### Computed maximum atomic spin moment and gap between filled and empty levels for point defects in crystals that contain oxygen

This table lists 8 point defects in crystals that contain oxygen. For each one it gives the maximum atomic spin moment and gap between filled and empty levels. All values were calculated with SCAN+rVV10 in VASP. The structures weren't relaxed with the same method. That was done beforehand with r2SCAN.

```
crystal,crystal structure,defect,max. spin moment of an atom (μB),gap between filled and empty levels (eV)
Ga2O3,C2/m,"Fe-doped, cell of 40 atoms",4.154,2.0
SiO2,P4_12_12,6.25% Fe,3.235,1.0
CrIn2TeO8,Cmmm,"N-doped, cell of 24 atoms",2.111,0.5
LiRuBi2O6,R3,"Bi vacancy (site 1 of 2), cell of 29 atoms",1.607,0.0
PbO2,Pbcn,"In-doped, cell of 24 atoms",0.422,0.0
ZrO2,P2_1/c,25% Lu,0.278,0.0
TiZnO3,R3c,"Bi-doped, cell of 40 atoms",0.199,0.2
CaSnO3,R-3,25% Ga,0.161,0.0
```

Put the gap between filled and empty levels next to the maximum atomic spin moment. Mostly, when one goes up, so does the other. Here's an exception. The gap between filled and empty levels of Bi-doped TiZnO3, 0.2 eV, is larger than the 0.0 eV of the Bi vacancy in LiRuBi2O6. Even so, the maximum atomic spin moment of Bi-doped TiZnO3 is smaller: 0.199 μB, where the Bi vacancy in LiRuBi2O6 has 1.607 μB.